## Crystals that contain tin: band gaps

The band gaps given here for 17 crystals that contain tin are computed values. They come from HSE06 calculations carried out with the unnamed plane-wave code. The atomic positions and cell shapes were taken from a prior PBE+D3(BJ) relaxation. The mean atomic mass is given for reference. It is obtained from the formula, not from the calculations.

```
crystal     structure  mean atomic mass (u)  band gap (eV)
MgSnO2             Pm                    44           2.83
ZnSnO2             Pm                    54           2.13
ZnSnO2         P4/nmm                    54           2.00
HfSnS4          P-3m1                    71           1.73
ZrSnS4          P-3m1                    56           1.55
Sn3Se4S2         C2/m                    82           1.32
Sn2Se3S          P3m1                    84           1.18
CdSnO2             Pm                    66           1.12
TiSnS4          P-3m1                    49           1.07
PtSnSe2S2        P2/m                    89           0.82
SnSeS           P-3m1                    77           0.00
Sn2Se3S         P-3m1                    84           0.00
PtSnSe4         P-3m1                   105           0.00
VSnTe4           P2/m                   113           0.00
Pt3SnSe7S        P3m1                   107           0.00
W2MoSnS8         Pmm2                    70           0.00
MoSnTe2Se2      P-6m2                   105           0.00
```

The series TiSnS4 1.07 eV, ZrSnS4 1.55 eV, HfSnS4 1.73 eV differs only in one element, taken from successive rows of one group. Each step down the group raises the band gap. Mean atomic mass and band gap tend to move in opposite directions. Where the mean atomic mass is higher, the band gap is usually smaller.

An example against the trend is HfSnS4. Its mean atomic mass of 71 u exceeds the 49 u of TiSnS4. Its band gap of 1.73 eV is nonetheless larger than that of TiSnS4, which is 1.07 eV. Splitting the table helps here. The 4 crystals that contain oxygen average 2.02 eV in band gap, and the rest average 0.59 eV. The mean atomic mass of HfSnS4 (71 u) is close to that of W2MoSnS8 (70 u). The band gap, however, is 1.73 eV for HfSnS4 and 0.00 eV for W2MoSnS8.